## Surface energy and mean nearest-neighbour distance of films with (11-20) faces that contain gallium

The table covers 10 films with (11-20) faces that contain gallium. Each row gives surface energy and mean nearest-neighbour distance as calculated with SevenNet-0, using SevenNet 0.13.0.

| crystal | crystal structure | film | surface energy (J/m²) | mean nearest-neighbour distance (Å) |
|---|---|---|---|---|
| AlGaPN(11-20) | P3m1 | 7.1 Å | 0.43 | 1.9806 |
| GaP(11-20) | wurtzite | 5.7 Å | 0.65 | 2.3474 |
| AlGa2AsP2(11-20) | P3m1 | 4.0 Å | 0.55 | 2.3476 |
| AlGa3AsP3(11-20) | R3m | 9.7 Å | 0.68 | 2.3641 |
| Ga2AsP(11-20) | P3m1 | 7.8 Å | 0.57 | 2.3784 |
| AlGa2SbAs2(11-20) | P3m1 | 6.2 Å | 0.46 | 2.4824 |
| AlGaSbAs(11-20) | R3m | 8.4 Å | 0.43 | 2.5032 |
| GaAlSb2(11-20) | R3m | 6.5 Å | 0.40 | 2.6604 |
| YGa2(11-20) | P6/mmm | 12.7 Å | 1.07 | 2.6926 |
| DyGa2(11-20) | P6/mmm | 4.3 Å | 1.05 | 2.7466 |

The surface energy is highest for YGa2(11-20), at 1.07 J/m², and lowest for GaAlSb2(11-20), at 0.40 J/m². I see no clear relation between the surface energy and the mean nearest-neighbour distance in this table. The mean surface energy is 0.49 J/m² among the crystals that contain aluminium (there are 6) and 0.83 J/m² among the others.